**Calculated surface energy and mean nearest-neighbour distance for films with (110) faces**

We calculated the surface energy and mean nearest-neighbour distance of 14 films with (110) faces. The method was PET-OMat-S. The program was UPET. The results are collected in the table below.

\begin{tabular}{lrrrr}
\hline
crystal & crystal structure & film & surface energy (J/m²) & mean nearest-neighbour distance (Å) \\
\hline
GaAgTe2(110) & I-42d & 4.5 Å & 0.19 & 2.6109 \\
Li3Cd(110) & Fm-3m & 11.6 Å & 0.55 & 2.8064 \\
NaYInAg(110) & P4mm & 10.3 Å & 0.57 & 3.0578 \\
Ag5Au4(110) & I4/mmm & 12.2 Å & 0.79 & 2.9068 \\
MgAg2(110) & C2/m & 8.9 Å & 0.86 & 2.8208 \\
ZnCdPt2(110) & P4/mmm & 6.1 Å & 1.21 & 2.6757 \\
MnNi2Sn(110) & Heusler & 4.2 Å & 1.25 & 2.5138 \\
NiPd(110) & P4/mmm & 5.8 Å & 1.78 & 2.5763 \\
Al2CoPtRu2(110) & P4mm & 4.1 Å & 1.84 & 2.4490 \\
MoB4(110) & Immm & 10.2 Å & 1.85 & 1.8328 \\
Al2NiRu(110) & P4/mmm & 8.4 Å & 1.88 & 2.5048 \\
NiCuIrRu(110) & Pmm2 & 6.5 Å & 2.03 & 2.5480 \\
TiAlRu2(110) & P4/mmm & 8.5 Å & 2.35 & 2.5902 \\
NbN(110) & I4\_1md & 6.2 Å & 2.58 & 2.1561 \\
\hline
\end{tabular}

- There is a tendency in the table. Crystals with a larger mean nearest-neighbour distance generally show a lower surface energy. It holds for most crystals, but not necessarily for all.
- The trend has exceptions, and TiAlRu2(110) and Al2CoPtRu2(110) are one example. TiAlRu2(110) has a larger mean nearest-neighbour distance than Al2CoPtRu2(110) (2.5902 Å versus 2.4490 Å). Still, the surface energy of TiAlRu2(110) is higher (2.35 J/m² versus 1.84 J/m²).
- Let us compare averages. The 4 crystals that contain silver have a mean surface energy of 0.60 J/m². The rest have a mean surface energy of 1.73 J/m².